# Computed surface energy and mean nearest-neighbour distance for selected films with (100) faces that contain nitrogen

The values in the table were not taken from experiment but calculated with MACE-MPA-0 in MACE: they gave the surface energy and mean nearest-neighbour distance of 11 films with (100) faces that contain nitrogen.

| crystal | crystal structure | film | surface energy (J/m²) | mean nearest-neighbour distance (Å) |
|---|---|---|---|---|
| Sc4InN5(100) | C2/m | 13.8 Å | 2.75 | 2.1490 |
| YSc2In2N5(100) | C2/m | 4.7 Å | 1.76 | 2.1404 |
| WMoN2(100) | Imm2 | 8.5 Å | 2.15 | 2.0943 |
| TiMoN(100) | I-4m2 | 8.4 Å | 1.96 | 2.0433 |
| Ga3AsN2(100) | Imm2 | 5.1 Å | 0.63 | 2.0068 |
| TaNO(100) | C2/m | 12.4 Å | 0.99 | 1.9410 |
| GaAlN2(100) | Pmn2_1 | 6.3 Å | 1.80 | 1.8554 |
| Al2GaN3(100) | Cmc2_1 | 4.7 Å | 2.18 | 1.8468 |
| ZnAlNO(100) | Pca2_1 | 5.5 Å | 1.25 | 1.8051 |
| SiGeN2O(100) | P2_1 | 9.7 Å | 1.59 | 1.6909 |
| Al2BN3(100) | Cmc2_1 | 4.5 Å | 2.42 | 1.6778 |

Comparing the columns for mean nearest-neighbour distance and surface energy revealed no clear tendency in either direction.